The table below lists the band gap, effective electron mass and effective hole mass of 9 crystals that contain boron, all calculated with mBJ in VASP 6.6.1. All geometries were relaxed with r2SCAN beforehand.

```
crystal           band gap (eV)  electron mass (mₑ)  hole mass (mₑ)
Sc2Al3B3N8 (Pm)             3.1                 1.7             1.5
YScB4N6 (Cm)                3.0                 1.3             1.0
MgCdB4H16 (Cmm2)            6.8                 0.8             2.7
Sc2In2BN5 (R3m)             1.9                 0.5             0.8
TlBO3 (R-3c)                2.1                 0.4             1.5
Al2BN3 (P6_3mc)             5.6                 0.4             0.8
Sc2InBN4 (P3m1)             1.7                 0.4             0.8
Y2In3BN6 (Cm)               1.6                 0.3             1.2
In2BN3 (P6_3mc)             1.3                 0.2             0.4
```

On the whole, the effective electron mass and the band gap go up together: a larger effective electron mass tends to come with a larger band gap. Sc2Al3B3N8 and MgCdB4H16 go the other way. Although the effective electron mass of Sc2Al3B3N8 (1.7 mₑ) is larger than that of MgCdB4H16 (0.8 mₑ), the band gap of Sc2Al3B3N8 (3.1 eV) is smaller than that of MgCdB4H16 (6.8 eV). The mean band gap is 1.6 eV for the 4 crystals that contain indium and 4.1 eV for all other crystals in the table.